Listed below are 11 crystals that contain caesium with their band gaps, calculated in VASP at the PBE0 level. The structures used here come from a prior relaxation with PBEsol. The mean atomic mass is taken from the formula, not calculated.

```
crystal                band gap (eV)  mean atomic mass (u)
CsRbNaScF6 (F-43m)             10.26                  40.0
Cs2LiVO4 (Cmc2_1)               6.33                  48.5
Cs4LiV2AgO8 (Cm)                5.39                  54.8
CsRbScTlCl6 (F-43m)             5.20                  68.0
CsIF2 (R-3m)                    4.70                  74.5
CsPbCl3 (Pnma)                  4.95                  89.3
CsPb2Cl5 (I4/mcm)               5.52                  90.6
CsGeI2F (P4/mmm)                1.91                  95.7
Cs6YSc2As3Se3 (P-62m)           0.90                  95.9
Cs2InAgBr6 (Fm-3m)              1.88                  96.8
Cs8BrN2Cl (F-43m)               0.51                 100.6
```

In the table, the band gap of CsRbNaScF6 (10.26 eV) is the largest, and that of Cs8BrN2Cl (0.51 eV) the smallest. Crystals with a higher mean atomic mass tend to have a smaller band gap. The tendency does not hold for CsPb2Cl5 compared with CsRbScTlCl6. Although the mean atomic mass of CsPb2Cl5 is higher, at 90.6 u against 68.0 u, its band gap of 5.52 eV is larger than the 5.20 eV of CsRbScTlCl6.